### Comparing point defects in crystals that contain nickel by change in volume per atom, distance to the site's neighbours, substitution energy and density of states near the Fermi level

None of the numbers below were measured. The change in volume per atom, distance to the site's neighbours, substitution energy and density of states near the Fermi level of these 10 point defects in crystals that contain nickel were calculated with PBE in VASP.

| crystal | crystal structure | defect | change in volume (%) | mean distance to neighbours (Å) | substitution energy (eV) | DOS within 0.4 eV of the Fermi level (states/eV per atom) |
|---|---|---|---|---|---|---|
| CoNi2RuSi8 | P4/mmm | Au-doped, cell of 24 atoms | 3.83 | 2.55 | 1.656 | 0.265 |
| Ni3Pd3Si2Ge | P-6 | As-doped, cell of 27 atoms | 1.04 | 2.54 | 0.843 | 0.263 |
| Ni2B | I4/mcm | Zn-doped, cell of 24 atoms | 1.44 | 2.51 | 0.594 | 0.561 |
| NiSbS | P2_13 | Al-doped, cell of 24 atoms | 2.87 | 2.60 | 0.122 | 0.390 |
| Zr2Ni | I4/mcm | Au-doped, cell of 24 atoms | 2.07 | 2.83 | −0.099 | 1.196 |
| FeCoNi | I4mm | Ga-doped, cell of 27 atoms | 0.27 | 2.55 | −0.570 | 1.074 |
| Al2NiRu | P4/mmm | Ir-doped, cell of 32 atoms | 0.01 | 2.74 | −0.688 | 0.340 |
| NiRu | R-3m | Al-doped, cell of 32 atoms | 0.67 | 2.64 | −1.435 | 1.429 |
| NiPS | P2_13 | Br-doped, cell of 24 atoms | 2.50 | 2.46 | 1.265 | 0.501 |
| Al6Co2Ni3Ir | I4/mmm | Rh-doped, cell of 24 atoms | 0.79 | 2.54 | −0.777 | 0.523 |

A higher substitution energy mostly comes with a larger change in volume per atom. As-doped Ni3Pd3Si2Ge and Al-doped NiSbS go against this trend. As-doped Ni3Pd3Si2Ge has the higher substitution energy (0.843 eV against 0.122 eV), yet its change in volume per atom is smaller, at 1.04 % against 2.87 %.

Ga-doped FeCoNi and Rh-doped Al6Co2Ni3Ir break the pattern too: Ga-doped FeCoNi has the higher substitution energy (−0.570 eV against −0.777 eV), yet its change in volume per atom is smaller than that of Rh-doped Al6Co2Ni3Ir (0.27 % against 0.79 %). Au-doped CoNi2RuSi8 has the highest substitution energy in the table, at 1.656 eV, and Al-doped NiRu the lowest, at −1.435 eV.

The defect energies are for neutral defects, with atoms exchanged with the pure elements.